This table holds calculated Fermi velocity, density of states near the Fermi level and maximum atomic spin moment of 17 crystals of three elements. Method: optB88-vdW, program: SIESTA. Before these calculations, each structure was relaxed with PBEsol.

```
crystal  structure  mean Fermi velocity (×10⁵ m/s)  DOS within 0.2 eV of the Fermi level (states/eV per atom)  max. spin moment of an atom (μB)
TiCo2Ag       Pmm2                           2.348                                                       0.94                              0.83
NiPd2Pt       Pmm2                           2.485                                                       1.57                              0.85
CoIr2Ru         Cm                           3.339                                                       1.26                              0.99
CoNiCu        Imm2                           2.305                                                       1.19                              1.56
Co2NiAg       Pmm2                           2.346                                                       1.17                              1.64
CoNiPt        Imm2                           3.202                                                       0.95                              1.77
CoNiPt        P3m1                           3.291                                                       1.17                              1.78
CoNiPd        P3m1                           3.048                                                       1.20                              1.78
CoNiPd2       Pmm2                           2.981                                                       1.05                              1.87
CoNiPd2       P2/m                           2.478                                                       1.35                              1.89
CoPd2Pt       P2/m                           2.744                                                       1.36                              1.98
CrCo2Si    Heusler                           1.965                                                       0.54                              1.98
FeCoNi        P3m1                           2.436                                                       1.24                              2.45
FeCoPt2     P4/mmm                           3.509                                                       0.96                              2.88
FeNiPt2       Pmmm                           3.167                                                       1.05                              2.98
FeCoPd2       P2/m                           3.232                                                       0.93                              2.98
MnNiPd2       Pmm2                           2.343                                                       1.14                              3.49
```

Sorting by the Fermi velocity leaves the maximum atomic spin moment without a clear pattern.